Calculated values of the volume per atom and c-axis product of resistivity and mean free path are reported here for 10 crystals of space group P-6m2. All calculations were carried out in the unnamed code at the r2SCAN level.

```json
[
  {"crystal": "TiAl", "volume per atom (Å³)": 16.62, "c-axis product of resistivity and mean free path (×10⁻¹⁶ Ω m²)": 16.50},
  {"crystal": "TiTaAg2", "volume per atom (Å³)": 17.25, "c-axis product of resistivity and mean free path (×10⁻¹⁶ Ω m²)": 14.38},
  {"crystal": "AuPd2Sn", "volume per atom (Å³)": 18.14, "c-axis product of resistivity and mean free path (×10⁻¹⁶ Ω m²)": 14.26},
  {"crystal": "InCuAu2", "volume per atom (Å³)": 17.54, "c-axis product of resistivity and mean free path (×10⁻¹⁶ Ω m²)": 12.36},
  {"crystal": "Cu2SnSb", "volume per atom (Å³)": 18.99, "c-axis product of resistivity and mean free path (×10⁻¹⁶ Ω m²)": 11.66},
  {"crystal": "TiCu2Mo", "volume per atom (Å³)": 13.95, "c-axis product of resistivity and mean free path (×10⁻¹⁶ Ω m²)": 10.40},
  {"crystal": "ZrVC2", "volume per atom (Å³)": 13.01, "c-axis product of resistivity and mean free path (×10⁻¹⁶ Ω m²)": 10.10},
  {"crystal": "AlCu3", "volume per atom (Å³)": 12.32, "c-axis product of resistivity and mean free path (×10⁻¹⁶ Ω m²)": 9.95},
  {"crystal": "TiTaN2", "volume per atom (Å³)": 10.07, "c-axis product of resistivity and mean free path (×10⁻¹⁶ Ω m²)": 6.73},
  {"crystal": "IrRu3", "volume per atom (Å³)": 13.67, "c-axis product of resistivity and mean free path (×10⁻¹⁶ Ω m²)": 5.81}
]
```

Crystals with a larger volume per atom tend to have a larger c-axis product of resistivity and mean free path as well. Against the trend, a larger volume per atom is found for Cu2SnSb than for TiAl (18.99 Å³ and 16.62 Å³), whereas the c-axis product of resistivity and mean free path of Cu2SnSb is smaller: 11.66 ×10⁻¹⁶ Ω m², compared with 16.50 ×10⁻¹⁶ Ω m². The smallest volume per atom was calculated for TiTaN2 and the largest for Cu2SnSb, with values of 10.07 Å³ and 18.99 Å³ respectively.